We computed the density of states near the Fermi level, maximum atomic spin moment and work function of 7 films that contain palladium with PBEsol in SIESTA. The values are listed below. The crystal structures used here had been relaxed beforehand with PBE.

| crystal | crystal structure | film | DOS within 0.2 eV of the Fermi level (states/eV per atom) | max. spin moment of an atom (μB) | work function (eV) |
|---|---|---|---|---|---|
| FePd(11-20) | R-3m | 6.8 Å | 0.98 | 3.2 | 4.2 |
| Co2Pd(10-10) | P6_3/mmc | 14.5 Å | 1.31 | 2.0 | 4.3 |
| NiPd(11-20) | R-3m | 8.1 Å | 1.76 | 0.9 | 4.5 |
| Ni3Pd2(001) | C2/m | 5.5 Å | 1.57 | 0.9 | 4.5 |
| Fe3Pd2Pt(110) | P4/mmm | 5.8 Å | 0.93 | 3.3 | 4.6 |
| Co2Ni2PdPt(001) | – | 13 Å, Pd at the surface | 1.31 | 1.9 | 4.7 |
| Co2PdPt(110) | Pmmm | 6.5 Å | 1.20 | 2.0 | 5.1 |

Averaged over the 3 crystals that contain nickel, the maximum atomic spin moment is 1.2 μB. For the others, the mean is 2.6 μB. In most cases, a larger maximum atomic spin moment goes together with a lower density of states near the Fermi level.